Crystals of space group R3m: band gaps

We calculated the band gaps of 8 crystals of space group R3m with TPSS, using VASP 6.6.1. The results are collected in the table. Structure relaxation had been done in advance, with PBE. The mean atomic mass in the table was taken from the formula, not calculated.

| crystal | band gap (eV) | mean atomic mass (u) |
|---|---|---|
| HfSnPb2O6 | 3.0 | 80.8 |
| TiSiC2 | 1.3 | 25.0 |
| HfSiC2 | 1.2 | 57.6 |
| ZrSiC2 | 1.0 | 35.8 |
| Al2Ga2Sb3As | 0.0 | 79.2 |
| LiMnO2 | 0.0 | 23.5 |
| NbSiC2 | 0.0 | 36.3 |
| In5Sb4N | 0.0 | 107.5 |

Replacing one element by heavier members of its group gave the series TiSiC2 1.3 eV, ZrSiC2 1.0 eV, HfSiC2 1.2 eV. The band gap did not move consistently in either direction. Across the table, the mean atomic mass gave no clear indication of the band gap.